I ran PBE calculations in VASP on 13 point defects in crystals that contain tungsten, and the table below collects their change in volume per atom and density of states near the Fermi level.

| crystal | crystal structure | defect | change in volume (%) | DOS within 0.4 eV of the Fermi level (states/eV per atom) |
|---|---|---|---|---|
| Al5W | P6_322 | Ga-doped, cell of 36 atoms | 0.1 | 0.19 |
| WSi2 | I4/mmm | 10% As | 1.8 | 0.21 |
| ReWO6 | P4/mmm | Cl-doped, cell of 32 atoms | 1.4 | 0.22 |
| W2As3 | C2/m | 16.7% Si | -1.9 | 0.42 |
| NbW4 | R-3m | 25% Ta | 0.1 | 0.42 |
| Hf2TaWC3 | R3m | Nb-doped, cell of 28 atoms | 0.1 | 0.47 |
| ZrWS2 | Pmm2 | 12.5% Se | 2.0 | 0.49 |
| Al7Pt3WMo | P312 | 16.7% Ga | 0.4 | 0.50 |
| ZrWC | P3m1 | Ti-doped, cell of 27 atoms | -1.3 | 0.55 |
| WMoN2 | Pmm2 | 25% S | 10.6 | 0.55 |
| TiWSi2 | P-6m2 | 25% Ga | 1.5 | 0.59 |
| TiTaW2Si4 | Pmm2 | 25% Zn | 0.7 | 0.60 |
| RuWN | P4/nmm | 12.5% C | 0.7 | 0.65 |

Sorting by change in volume per atom does not bring the density of states near the Fermi level into any recognisable order. I find the largest change in volume per atom for WMoN2 with 25% S (10.6 %) and the smallest for W2As3 with 16.7% Si (-1.9 %).